The table lists 7 films with (110) faces that contain zinc with their work function and surface energy. Every value comes from my PBEsol calculations in Quantum ESPRESSO.

\begin{tabular}{lrrrr}
\hline
crystal & crystal structure & film & work function (eV) & surface energy (J/m²) \\
\hline
TiZn(110) & CsCl type & 10.9 Å & 4.330 & 2.13 \\
NbZn2Fe(110) & P4/mmm & 7.7 Å & 4.269 & 1.95 \\
Mn2ZnNi(110) & P4/mmm & 8.2 Å & 4.590 & 1.84 \\
Ti2ZnSi(110) & Pmmm & 4.5 Å & 4.600 & 1.82 \\
ZnO(110) & rock salt & 4.5 Å & 4.985 & 1.77 \\
VZn2Au(110) & P4/mmm & 7.7 Å & 4.556 & 1.54 \\
ZnNiSb(110) & half-Heusler & 6.2 Å & 4.637 & 1.12 \\
\hline
\end{tabular}

Where the surface energy is higher, the work function is mostly smaller. One case that goes against this is Ti2ZnSi(110) and VZn2Au(110): Ti2ZnSi(110) has the higher surface energy of the two (1.82 J/m² against 1.54 J/m²), yet its work function of 4.600 eV is larger than the 4.556 eV of VZn2Au(110). The spread in surface energy is set by TiZn(110), at 2.13 J/m², and ZnNiSb(110), at 1.12 J/m².